For 19 films with (010) faces that contain nitrogen, r2SCAN calculations in the unnamed plane-wave code yield the mean nearest-neighbour distance and band gap shown in the table.

```json
[
  {"crystal": "ScAlN2(010)", "crystal structure": "Pna2_1", "film": "13.7 Å", "mean nearest-neighbour distance (Å)": 1.908, "band gap (eV)": 3.1},
  {"crystal": "AlGa4InN6(010)", "crystal structure": "Cm", "film": "9.8 Å", "mean nearest-neighbour distance (Å)": 1.901, "band gap (eV)": 2.1},
  {"crystal": "Al2In2PN3(010)", "crystal structure": "Cm", "film": "8.8 Å", "mean nearest-neighbour distance (Å)": 1.976, "band gap (eV)": 1.2},
  {"crystal": "Si2CN4(010)", "crystal structure": "P2_1/m", "film": "4.1 Å", "mean nearest-neighbour distance (Å)": 1.511, "band gap (eV)": 1.1},
  {"crystal": "Ba2ZnAsN(010)", "crystal structure": "P2_1/m", "film": "8.3 Å", "mean nearest-neighbour distance (Å)": 2.244, "band gap (eV)": 1.0},
  {"crystal": "YSc3In3Bi2N9(010)", "crystal structure": "–", "film": "7 Å, Bi at the surface", "mean nearest-neighbour distance (Å)": 2.271, "band gap (eV)": 0.9},
  {"crystal": "YSc3Ga2In3N9(010)", "crystal structure": "–", "film": "7 Å, Ga at the surface", "mean nearest-neighbour distance (Å)": 2.181, "band gap (eV)": 0.8},
  {"crystal": "YSc2N3(010)", "crystal structure": "C2/m", "film": "14.8 Å", "mean nearest-neighbour distance (Å)": 2.210, "band gap (eV)": 0.5},
  {"crystal": "ZrHfTiN3(010)", "crystal structure": "Imm2", "film": "9.0 Å", "mean nearest-neighbour distance (Å)": 2.137, "band gap (eV)": 0.0},
  {"crystal": "BaN2(010)", "crystal structure": "C2/c", "film": "6.5 Å", "mean nearest-neighbour distance (Å)": 1.692, "band gap (eV)": 0.0},
  {"crystal": "ZrTi2N3(010)", "crystal structure": "Immm", "film": "8.8 Å", "mean nearest-neighbour distance (Å)": 2.088, "band gap (eV)": 0.0},
  {"crystal": "Ti2CN(010)", "crystal structure": "C2/m", "film": "6.0 Å", "mean nearest-neighbour distance (Å)": 1.998, "band gap (eV)": 0.0},
  {"crystal": "Ta3CN2(010)", "crystal structure": "Cm", "film": "7.4 Å", "mean nearest-neighbour distance (Å)": 2.126, "band gap (eV)": 0.0},
  {"crystal": "Sc3Ga2In5N10(010)", "crystal structure": "–", "film": "8 Å, Ga at the surface", "mean nearest-neighbour distance (Å)": 2.153, "band gap (eV)": 0.0},
  {"crystal": "Co2NF(010)", "crystal structure": "C2/m", "film": "8.5 Å", "mean nearest-neighbour distance (Å)": 1.883, "band gap (eV)": 0.0},
  {"crystal": "ZrTiNbN3(010)", "crystal structure": "Imm2", "film": "6.6 Å", "mean nearest-neighbour distance (Å)": 2.122, "band gap (eV)": 0.0},
  {"crystal": "Sc3GaIn2N6(010)", "crystal structure": "C2/m", "film": "4.8 Å", "mean nearest-neighbour distance (Å)": 2.134, "band gap (eV)": 0.0},
  {"crystal": "Ti2CrN3(010)", "crystal structure": "Immm", "film": "8.3 Å", "mean nearest-neighbour distance (Å)": 2.035, "band gap (eV)": 0.0},
  {"crystal": "HfTi2CN2(010)", "crystal structure": "Imm2", "film": "8.7 Å", "mean nearest-neighbour distance (Å)": 2.087, "band gap (eV)": 0.0}
]
```

YSc3In3Bi2N9(010) has the largest mean nearest-neighbour distance in the table, at 2.271 Å, and Si2CN4(010) the smallest, at 1.511 Å. The table shows no clear relation between the band gap and the mean nearest-neighbour distance.